Table of mean nearest-neighbour distance, band gap and refractive index for crystals of space group P6_3/m

The table below lists the mean nearest-neighbour distance, band gap and refractive index of 7 crystals of space group P6_3/m. All values were calculated with PBEsol in the unnamed plane-wave code.

| crystal | mean nearest-neighbour distance (Å) | band gap (eV) | long-wavelength refractive index |
|---|---|---|---|
| LaCl3 | 2.9175 | 3.89 | 1.98 |
| AcBr3 | 3.1623 | 3.97 | 2.03 |
| Ge3N4 | 1.8370 | 2.09 | 2.28 |
| LaBr3 | 3.0635 | 3.14 | 2.16 |
| AcCl3 | 2.9997 | 4.94 | 1.88 |
| Ba4Ta2O9 | 2.1437 | 4.14 | 1.99 |
| Si3N4 | 1.7360 | 4.19 | 2.08 |

Among these crystals the refractive index is highest for Ge3N4 and lowest for AcCl3, with values of 2.28 and 1.88. As a rule, crystals with a higher refractive index have a smaller band gap, though the tendency is not strict. Compare Si3N4 with LaCl3: the refractive index of Si3N4 is higher (2.08 against 1.98), while its band gap is larger (4.19 eV against 3.89 eV). This runs against the tendency.